Density, volume per atom and minimum direct gap of crystals that contain nickel

The table below gives the density, volume per atom and minimum direct gap for 6 crystals that contain nickel. All numbers come from PW91 calculations run in GPAW 26.7.0.

| crystal | structure | density (g/cm³) | volume per atom (Å³) | minimum direct gap (eV) |
|---|---|---|---|---|
| HfNiSn | half-Heusler | 10.34 | 19.05 | 1.1 |
| ZrNiSn | half-Heusler | 7.71 | 19.28 | 0.9 |
| TiNiSn | half-Heusler | 7.14 | 17.46 | 1.2 |
| LiNiIO6 | P312 | 4.58 | 11.64 | 1.2 |
| NiP2 | C2/c | 4.46 | 14.98 | 0.5 |
| LiNiBrO6 | P312 | 4.13 | 10.80 | 1.1 |

The highest density in the table belongs to HfNiSn (10.34 g/cm³). The lowest density belongs to LiNiBrO6 (4.13 g/cm³). In most cases, a higher density goes with a larger volume per atom.

The trend does not hold for HfNiSn and ZrNiSn. HfNiSn has a density of 10.34 g/cm³, while ZrNiSn has 7.71 g/cm³. However, HfNiSn has a volume per atom of 19.05 Å³, which is smaller than the 19.28 Å³ of ZrNiSn. To find the density, we divide the mean atomic mass by the volume per atom. The mass is given in u and the volume in Å³. Multiplying by 1.6605 converts the result to g/cm³.